Sheets that contain tin: calculated ionisation energy and band gap

We calculated the ionisation energy and band gap of 8 sheets that contain tin with HSE06 as implemented in VASP 6.6.1, and the table that follows reports the values obtained. All calculations start from crystal structures that had been relaxed beforehand with PBEsol.

```
crystal        ionisation energy (eV)  band gap (eV)
GeSnSb4Te4Se4                    5.08           0.51
Sn2TeSe                          4.19           0.88
Sn4TeSeS2                        4.20           1.10
SnBi2Te4                         5.36           1.10
CdSnSb2S6                        6.09           1.62
GeSnS4                           7.08           1.86
Sn4S3O                           5.31           2.23
ZrSnO4                           9.15           4.32
```

The band gap spans a range from 0.51 eV for GeSnSb4Te4Se4 up to 4.32 eV for ZrSnO4. On the whole, the band gap is larger where the ionisation energy is higher, even if not every pair of crystals follows this pattern. An exception to the trend appears when CdSnSb2S6 is compared with Sn4S3O. The ionisation energy of CdSnSb2S6, 6.09 eV, is higher than that of Sn4S3O, 5.31 eV, and still its band gap is smaller, 1.62 eV against 2.23 eV. Splitting the table into the 4 crystals that contain tellurium and the rest, we obtain mean band gap values of 0.90 eV and 2.51 eV, respectively.